Crystals that contain lanthanum: volume per atom and density

We calculated the volume per atom and density of 10 crystals that contain lanthanum with PBEsol, using VASP, and collected the results in the table below. The mean atomic mass comes straight from the formula, not from the calculations.

| crystal | structure | volume per atom (Å³) | density (g/cm³) | mean atomic mass (u) |
|---|---|---|---|---|
| LaBi | rock salt | 35.16 | 8.2 | 173.9 |
| NaLaTe2 | P4/nmm | 33.96 | 5.1 | 104.3 |
| LaSb | rock salt | 33.57 | 6.4 | 130.3 |
| LaTlSe2 | P4/nmm | 29.67 | 7.0 | 125.3 |
| La2O3 | P6/mmm | 22.34 | 4.8 | 65.2 |
| LaMg2Si2 | P4/mmm | 21.12 | 3.8 | 48.7 |
| LaYAl4 | F-43m | 20.87 | 4.5 | 56.0 |
| LaGa2Rh3 | P6/mmm | 17.16 | 9.5 | 97.8 |
| LaC2 | I4/mmm | 16.49 | 5.5 | 54.3 |
| LaO | CsCl type | 14.99 | 8.6 | 77.5 |

The volume per atom mostly goes up with the mean atomic mass. The tendency does not hold for LaO and LaMg2Si2. With 77.5 u, LaO has a higher mean atomic mass than LaMg2Si2 (48.7 u), while its volume per atom, 14.99 Å³, is smaller than that of LaMg2Si2 (21.12 Å³). Here is a further case. La2O3 has a mean atomic mass of 65.2 u and a volume per atom of 22.34 Å³. LaGa2Rh3 has a higher mean atomic mass of 97.8 u, yet its volume per atom is smaller, at 17.16 Å³. The largest volume per atom belongs to LaBi (35.16 Å³), the smallest volume per atom to LaO (14.99 Å³).